For 10 crystals of space group P1, we worked out the formation energies. The method was PBEsol, and the program was GPAW 26.7.0. The table shows the values. The mean atomic mass is not a calculated result. It follows from the formula.

| crystal | mean atomic mass (u) | formation energy (eV/atom) |
|---|---|---|
| Pd3Pt5Se8 | 120.40 | -0.295 |
| Pd5Pt3Se8 | 109.32 | -0.304 |
| Zr3HfSe8 | 90.33 | -1.267 |
| Pd4Te3SeS4 | 84.64 | -0.287 |
| TaNbPN | 79.71 | -0.843 |
| Li2HgSiTeSe3 | 75.88 | -0.627 |
| Si5GeSn2 | 56.31 | 0.102 |
| Ge2SnS5O | 48.92 | -0.477 |
| Si3Sn3C4 | 48.84 | 0.570 |
| KNa3H4S4 | 20.03 | -0.712 |

Si3Sn3C4 has the highest formation energy in the table, at 0.570 eV/atom. Zr3HfSe8 has the lowest formation energy, at -1.267 eV/atom. There is no clear trend between formation energy and mean atomic mass in this set of crystals. Of the crystals in the table, 3 contain tin. On average, their formation energy is 0.065 eV/atom. For the remaining ones it is -0.619 eV/atom.